**Surface energy and mean nearest-neighbour distance across a set of films with (111) faces**

Below, 11 films with (111) faces are compared by their surface energy and mean nearest-neighbour distance, each calculated with SevenNet-0 as implemented in SevenNet.

| crystal | crystal structure | film | surface energy (J/m²) | mean nearest-neighbour distance (Å) |
|---|---|---|---|---|
| SrBi3(111) | Cu3Au type | 11.5 Å | 0.2 | 3.3954 |
| In2Pt(111) | antifluorite | 11.2 Å | 0.5 | 2.7880 |
| InAg3(111) | Cu3Au type | 14.7 Å | 0.6 | 2.9805 |
| Mg3Pd(111) | Cu3Au type | 9.6 Å | 0.7 | 2.8277 |
| LaPd3(111) | Cu3Au type | 9.8 Å | 0.9 | 2.8901 |
| AlPt3(111) | Cu3Au type | 8.9 Å | 1.3 | 2.6850 |
| Cu(111) | fcc | 6.3 Å | 1.3 | 2.5477 |
| CoCu3(111) | Cu3Au type | 6.1 Å | 1.5 | 2.5355 |
| FeNi3(111) | Cu3Au type | 6.0 Å | 1.7 | 2.4629 |
| Ir(111) | fcc | 19.9 Å | 2.0 | 2.6968 |
| Ru(111) | fcc | 8.7 Å | 2.9 | 2.6609 |

Of all entries, Ru(111) shows the highest surface energy, 2.9 J/m², and SrBi3(111) the lowest, 0.2 J/m². Broadly, crystals with a higher surface energy tend to have a smaller mean nearest-neighbour distance. Not every crystal follows this pattern. Compare Ir(111) and Cu(111), whose surface energy values are 2.0 J/m² and 1.3 J/m², respectively. Although the surface energy of Ir(111) is higher, its mean nearest-neighbour distance (2.6968 Å) is larger than that of Cu(111) (2.5477 Å).